For 11 crystals of space group P3m1, we calculated the product of resistivity and mean free path and basal-plane Drude plasma energy with r2SCAN in VASP, and the results are collected below. The mean atomic mass is not a calculated result. It follows directly from the chemical formula.

| crystal | mean atomic mass (u) | resistivity × mean free path (×10⁻¹⁶ Ω m²) | basal-plane Drude plasma energy (eV) |
|---|---|---|---|
| CuAgSn2 | 102.2 | 8.3 | 8.427 |
| TiTaC | 80.3 | 8.4 | 4.313 |
| HfTiPC | 67.3 | 13.9 | 3.627 |
| AlWC2 | 58.7 | 15.8 | 3.276 |
| NbSi2C3 | 30.9 | 16.6 | 2.895 |
| WSiC2 | 59.0 | 17.4 | 3.843 |
| TaSi2C3 | 45.5 | 21.5 | 2.600 |
| TaVC | 81.3 | 22.9 | 2.896 |
| WSi2C3 | 46.0 | 24.2 | 3.182 |
| MoSi2C3 | 31.4 | 29.8 | 2.902 |
| TiWC | 81.2 | 52.5 | 1.494 |

A larger product of resistivity and mean free path tends to go with a lower basal-plane Drude plasma energy, although not in every case. This does not hold for WSi2C3 and NbSi2C3. The product of resistivity and mean free path of WSi2C3 is larger (24.2 ×10⁻¹⁶ Ω m² against 16.6 ×10⁻¹⁶ Ω m²), but its basal-plane Drude plasma energy of 3.182 eV is higher than the 2.895 eV of NbSi2C3. MoSi2C3 and TaSi2C3 go against the tendency as well. With 29.8 ×10⁻¹⁶ Ω m², MoSi2C3 has the larger product of resistivity and mean free path (the figure for TaSi2C3 is 21.5 ×10⁻¹⁶ Ω m²), but at 2.902 eV its basal-plane Drude plasma energy is higher than that of TaSi2C3, 2.600 eV. The product of resistivity and mean free path of CuAgSn2 and of TiTaC is nearly identical, at 8.3 ×10⁻¹⁶ Ω m² and 8.4 ×10⁻¹⁶ Ω m², yet the basal-plane Drude plasma energy is 8.427 eV for CuAgSn2 and 4.313 eV for TiTaC. In this set, TiWC has the lowest basal-plane Drude plasma energy, at 1.494 eV, and CuAgSn2 the highest basal-plane Drude plasma energy, at 8.427 eV.